# Table of minimum direct gap and ionisation energy for films with (100) faces that contain oxygen

This table covers 10 films with (100) faces that contain oxygen. For each, it gives the minimum direct gap and ionisation energy. We calculated them with PBEsol in Quantum ESPRESSO.

| crystal | crystal structure | film | minimum direct gap (eV) | ionisation energy (eV) |
|---|---|---|---|---|
| HfTiO4(100) | P-42_1m | 9.4 Å | 3.022 | 7.56 |
| LaScO3(100) | Pnma | 11.5 Å | 3.730 | 5.64 |
| KLaC2O6(100) | Pmn2_1 | 5.1 Å | 3.670 | 5.87 |
| Ca4SbAsO(100) | I4mm | 9.1 Å | 0.345 | 2.78 |
| ZrO2(100) | P4_2/nmc | 3.6 Å | 3.613 | 6.14 |
| Si2Ge2SbN3O2(100) | – | 10 Å, Sb at the surface | 1.094 | 4.54 |
| ScInO3(100) | C2/m | 17.2 Å | 2.220 | 6.21 |
| MgZnCdO3(100) | Imm2 | 5.0 Å | 1.146 | 5.42 |
| LiGaO2(100) | Pna2_1 | 10.8 Å | 1.998 | 5.73 |
| Al3Cu2AgO6(100) | C2/m | 12.9 Å | 0.520 | 5.59 |

The minimum direct gap and the ionisation energy tend to rise together. A larger minimum direct gap usually goes with a higher ionisation energy. An exception is LaScO3(100). Its minimum direct gap of 3.730 eV is larger than the 2.220 eV of ScInO3(100). Its ionisation energy of 5.64 eV is lower than the 6.21 eV of ScInO3(100).